Crystals that contain molybdenum: formation energy and minimum direct gap

For 15 crystals that contain molybdenum, the formation energy and minimum direct gap below were calculated with PBE+D3(BJ) using VASP 6.6.1. Mean atomic masses follow from the formulas, not from the calculations.

```
crystal     structure  formation energy (eV/atom)  minimum direct gap (eV)  mean atomic mass (u)
MoTeSe           P3m1                       -0.45                     0.74                 100.8
W3MoTe4S4        P3m1                       -0.49                     1.31                 107.2
Mo3Te2Se3S         Cm                       -0.58                     1.18                  90.2
WMoSe4           Pmma                       -0.62                     1.05                  99.3
W2Mo2Se7S          Pm                       -0.66                     1.08                  95.4
Mo3Te2S4           Cm                       -0.74                     1.08                  74.6
Mo2Se3S          C2/m                       -0.76                     1.23                  76.8
Mo4TeSe3S4       P3m1                       -0.76                     0.47                  73.0
WMo3Se2S6          Pm                       -0.91                     1.31                  68.5
Mo2SeS3         P-3m1                       -0.92                     1.58                  61.2
WMo3S8          P-6m2                       -0.99                     1.58                  60.7
MoGeN2F4         Amm2                       -1.46                     2.69                  34.1
MoSiN2F4         Amm2                       -1.86                     2.44                  28.5
TaMo2SbO11        R3m                       -2.03                     2.85                  44.7
Nb2Mo2O11        R-3m                       -2.31                     2.22                  36.9
```

MoTeSe has the highest formation energy in the table (-0.45 eV/atom), Nb2Mo2O11 the lowest formation energy (-2.31 eV/atom). The mean atomic mass mostly follows the formation energy, being higher in crystals whose formation energy is higher. MoGeN2F4 and TaMo2SbO11 run against the tendency. MoGeN2F4 has the higher formation energy, -1.46 eV/atom against -2.03 eV/atom, yet the lower mean atomic mass, 34.1 u against 44.7 u. Likewise, the formation energy of MoSiN2F4 is higher than that of Nb2Mo2O11 (-1.86 eV/atom against -2.31 eV/atom), while its mean atomic mass is lower (28.5 u against 36.9 u). The 8 crystals that contain selenium have a mean formation energy of -0.71 eV/atom, the others one of -1.41 eV/atom.